### Work function and mean nearest-neighbour distance for a set of sheets that contain zirconium

Below are 6 sheets that contain zirconium. Their work function and mean nearest-neighbour distance were calculated using LDA as implemented in GPAW.

| crystal | form | work function (eV) | mean nearest-neighbour distance (Å) |
|---|---|---|---|
| ZrTe2 | 3 layers | 5.1 | 2.853 |
| ZrTeSe | single layer | 5.2 | 2.712 |
| Zr2TiSe6 | single layer | 5.5 | 2.565 |
| Zr2VSe6 | single layer | 5.6 | 2.532 |
| ZrTiSe2S2 | single layer | 5.7 | 2.461 |
| ZrHfSn2Se8 | single layer | 5.9 | 2.652 |

The largest work function belongs to ZrHfSn2Se8 (5.9 eV), the smallest work function to ZrTe2 (5.1 eV). The mean nearest-neighbour distance generally runs against the work function: where one is larger, the other is usually smaller. One exception is ZrHfSn2Se8, whose work function of 5.9 eV is larger than the 5.6 eV of Zr2VSe6, whilst its mean nearest-neighbour distance, 2.652 Å, is larger than 2.532 Å.